Crystals that contain oxygen, shear modulus, volume per atom and bulk modulus

The table holds the shear modulus, volume per atom and bulk modulus of 10 crystals that contain oxygen. All values are my own calculations with PBE+D3(BJ), run in Quantum ESPRESSO 7.5.

```
crystal            shear modulus (GPa)  volume per atom (Å³)  bulk modulus (GPa)
BiIO (P4/nmm)                       22                  24.4                35.2
CdO (zinc blende)                   15                  16.7                98.0
AlClO (Pmmn)                        34                  15.0                47.8
SnO2 (CdI2 type)                    35                  13.7                62.0
LiInO2 (P4/nmm)                     45                  11.5               109.9
AlGaO3 (R3m)                        47                  10.4               106.3
AlOF (Pmmn)                         54                  10.2                68.0
ZnO (rock salt)                     68                   9.9               178.2
MgO (rock salt)                    129                   9.3               159.4
AlHO2 (Pnnm)                       159                   7.0               215.2
```

In this set the volume per atom is smallest for AlHO2 (7.0 Å³) and largest for BiIO (24.4 Å³). As a rule, a larger volume per atom goes with a lower shear modulus in this table. BiIO does not fit this: its volume per atom is larger than that of CdO (24.4 Å³ against 16.7 Å³), yet its shear modulus is higher (22 GPa against 15 GPa).